# Films that contain hafnium: minimum direct gap, mean nearest-neighbour distance and surface energy

This table lists minimum direct gap, mean nearest-neighbour distance and surface energy for 9 films that contain hafnium, all calculated with PBEsol in the unnamed plane-wave code.

```
crystal           crystal structure    film  minimum direct gap (eV)  mean nearest-neighbour distance (Å)  surface energy (J/m²)
Ba2HfSe4(100)                I4/mmm  12.8 Å                    0.889                                 2.75                   0.42
HfSnO4(100)                    Cmmm  10.2 Å                    1.208                                 2.02                   1.12
MgHfIn2O6(11-20)              P-3m1   5.2 Å                    1.756                                 2.05                   1.03
Hf2N2O(100)                    C2/m  11.1 Å                    2.131                                 2.07                   1.74
HfNF(110)              half-Heusler   5.4 Å                    2.910                                 2.15                   1.30
HfGeO4(101)                  I4_1/a   8.8 Å                    3.413                                 1.82                   1.70
Y2Hf2O7(010)                   C2/m   9.4 Å                    3.721                                 2.00                   1.28
ZrHf3O8(100)                   Cmmm   6.8 Å                    3.959                                 1.99                   0.86
ScHfTaO6(100)                P4_2nm   4.8 Å                    4.103                                 1.91                   1.18
```

The range of minimum direct gap runs from 0.889 eV for Ba2HfSe4(100) up to 4.103 eV for ScHfTaO6(100). Mean nearest-neighbour distance and minimum direct gap mostly pull in opposite directions in this table. It doesn't hold for HfNF(110) compared with HfSnO4(100). Its mean nearest-neighbour distance is larger (2.15 Å against 2.02 Å), yet its minimum direct gap, at 2.910 eV, is larger than that of HfSnO4(100), at 1.208 eV. HfSnO4(100) and Y2Hf2O7(010) have nearly the same mean nearest-neighbour distance, 2.02 Å and 2.00 Å, but their minimum direct gap differs clearly: 1.208 eV against 3.721 eV.